What this table holds is the net spin moment per atom, degree of spin polarisation near the Fermi level and density of states near the Fermi level of 7 crystals of space group C2/m that contain nitrogen. None of it is measured: every value comes from PBEsol calculations run in VASP 6.6.1.

| crystal | net moment per atom (μB) | degree of spin polarisation (%) | DOS within 0.2 eV of the Fermi level (states/eV per atom) |
|---|---|---|---|
| Nb3CrN4 | 0.293 | 22.86 | 0.527 |
| Zr2HfVN4 | 0.120 | 4.62 | 0.365 |
| Ti3CrN4 | 0.131 | 30.50 | 0.358 |
| Hf2NbVN4 | 0.047 | 3.34 | 0.395 |
| Hf3CrN4 | 0.100 | 53.40 | 0.257 |
| Ta2Nb2CrN5 | 0.252 | 4.00 | 0.408 |
| Zr2HfCrN4 | 0.123 | 38.95 | 0.323 |

If you run down the column, Hf3CrN4 has the highest degree of spin polarisation near the Fermi level at 53.40 %, and Hf2NbVN4 has the lowest at 3.34 %. On the whole, the higher the density of states near the Fermi level, the lower the degree of spin polarisation near the Fermi level, as a rule rather than without fail. The tendency does not hold for every pair. Nb3CrN4 has the higher density of states near the Fermi level (0.527 states/eV per atom against 0.395 states/eV per atom for Hf2NbVN4), yet its degree of spin polarisation near the Fermi level of 22.86 % is higher than that of Hf2NbVN4, at 3.34 %. For Zr2HfVN4 and Ti3CrN4 the density of states near the Fermi level barely differs (0.365 states/eV per atom, 0.358 states/eV per atom), whereas the degree of spin polarisation near the Fermi level clearly does (4.62 %, 30.50 %).